We calculate the band gaps of 12 crystals of space group P3m1 that contain selenium. We use WC and run the calculations in FLEUR. The table below shows the results. The crystal structures come from an earlier relaxation with PBEsol. The mean atomic mass is not a calculated result. It follows from the formula alone.

| crystal | band gap (eV) | mean atomic mass (u) |
|---|---|---|
| ZnCdHgSe3 | 0.00 | 102.55 |
| Hg2SeS | 0.00 | 128.05 |
| HgCdSe2 | 0.00 | 117.74 |
| Cd3HgTe2SeS | 0.00 | 113.01 |
| HgPbSe2 | 0.32 | 141.43 |
| ZnCdSe2 | 0.61 | 83.93 |
| Zn5CdSe6 | 0.81 | 76.09 |
| CdPbSe2 | 0.84 | 119.39 |
| Cd2Pb2SeS3 | 1.14 | 101.80 |
| Mg4TeSeS2 | 1.36 | 45.99 |
| Zn4SeS3 | 1.52 | 54.58 |
| Mg2SeS | 2.73 | 39.91 |

As a rule, a larger band gap comes with a lower mean atomic mass. The rule is a tendency, not a law. ZnCdHgSe3 has a band gap of 0.00 eV and a mean atomic mass of 102.55 u. CdPbSe2 has a larger band gap, 0.84 eV. Its mean atomic mass, 119.39 u, is nonetheless higher. This pair goes against the trend. The 5 crystals that contain mercury have a mean band gap of 0.06 eV. The others have a mean of 1.29 eV. Not every crystal here is known to be makeable. These calculations do not settle that, and some crystals exist only on paper.